We report the change in volume per atom and maximum gap near the Fermi level of 10 point defects in crystals that contain oxygen. The values were obtained from PBE calculations in VASP 6.6.1.

| crystal | crystal structure | defect | change in volume (%) | max. gap near the Fermi level (eV) |
|---|---|---|---|---|
| SiO2 | R32 | C-doped, cell of 27 atoms | -7.18 | 5.44 |
| LaCuSeO | P4/nmm | S-doped, cell of 32 atoms | -0.86 | 1.55 |
| ZrTiO4 | P2_1 | V-doped, cell of 24 atoms | -0.60 | 1.64 |
| BaZr2PbO6 | Pmm2 | Sr-doped, cell of 40 atoms | -0.48 | 3.35 |
| GeSnO4 | Cmmm | Cr-doped, cell of 24 atoms | -0.02 | 0.40 |
| MgCO3 | R-3c | 12.5% B | 0.63 | 4.76 |
| MgZn5O6 | R3 | Mn-doped, cell of 24 atoms | 0.74 | 0.55 |
| AlGa3O6 | R3 | 8.33% N | 1.13 | 1.61 |
| LaYO3 | Cm | 11.1% N | 1.34 | 2.54 |
| LuTaO4 | P2/c | Hf-doped, cell of 24 atoms | 1.48 | 4.27 |

No consistent trend connects the maximum gap near the Fermi level with the change in volume per atom in this table. The largest maximum gap near the Fermi level in the table belongs to C-doped SiO2, at 5.44 eV, and the smallest maximum gap near the Fermi level to Cr-doped GeSnO4, at 0.40 eV.